# Crystals of two elements: calculated density of states near the Fermi level and Fermi velocity

We report the density of states near the Fermi level and Fermi velocity of 8 crystals of two elements. Each value was calculated with optB88-vdW, as implemented in VASP 6.6.1. The crystal structures had been relaxed with PBE before these calculations.

| crystal | DOS within 0.2 eV of the Fermi level (states/eV per atom) | mean Fermi velocity (×10⁵ m/s) |
|---|---|---|
| WS3 (ReO3 type) | 0.7 | 5.091 |
| SiSn (CsCl type) | 0.6 | 13.185 |
| IrRu (P4/mmm) | 0.9 | 6.702 |
| IrRu (WC type) | 1.0 | 5.108 |
| FeCo2 (CdI2 type) | 1.1 | 2.933 |
| NbN (NiAs type) | 0.2 | 4.457 |
| AlRh (CsCl type) | 0.3 | 4.875 |
| NbB2 (P6/mmm) | 0.3 | 8.030 |

No systematic trend connects the Fermi velocity with the density of states near the Fermi level in the table. Values of the density of states near the Fermi level lie between 0.2 states/eV per atom, for NbN, and 1.1 states/eV per atom, for FeCo2.